Computed minimum direct gap, ionisation energy and electron affinity for films that contain titanium

Listed below are minimum direct gap, ionisation energy and electron affinity of 9 films that contain titanium. Every value was calculated with PBE using CP2K 2026.2. All structures come from an earlier relaxation with PBEsol, a different method.

| crystal | crystal structure | film | minimum direct gap (eV) | ionisation energy (eV) | electron affinity (eV) |
|---|---|---|---|---|---|
| BaSrTiO4(100) | I4mm | 9.8 Å | 2.028 | 3.705 | 1.98 |
| Ti2N2O(110) | Cmc2_1 | 5.1 Å | 2.267 | 4.806 | 2.56 |
| ZrTiO4(100) | Pmn2_1 | 5.8 Å | 4.106 | 7.648 | 3.54 |
| Ti2GeO6(001) | C2 | 17.8 Å | 3.369 | 7.001 | 3.64 |
| HfTiO4(010) | P2_12_12 | 7.6 Å | 2.635 | 6.451 | 3.82 |
| TiPtGe(110) | half-Heusler | 12.5 Å | 0.177 | 4.240 | 4.08 |
| TiSiC2(10-10) | P6_3mc | 5.6 Å | 1.021 | 5.265 | 4.26 |
| TiSiO4(001) | P2/c | 6.7 Å | 1.883 | 5.973 | 4.30 |
| TiO2(001) | I4_1/amd | 14.3 Å | 1.758 | 6.210 | 4.83 |

The minimum direct gap is largest for ZrTiO4(100) (4.106 eV) and smallest for TiPtGe(110) (0.177 eV). The ionisation energy and the minimum direct gap tend to rise together: a crystal whose ionisation energy is higher usually has a larger minimum direct gap. Compare TiSiC2(10-10) with BaSrTiO4(100): TiSiC2(10-10) has the higher ionisation energy, 5.265 eV against 3.705 eV, and still its minimum direct gap (1.021 eV) is smaller than that of BaSrTiO4(100) (2.028 eV).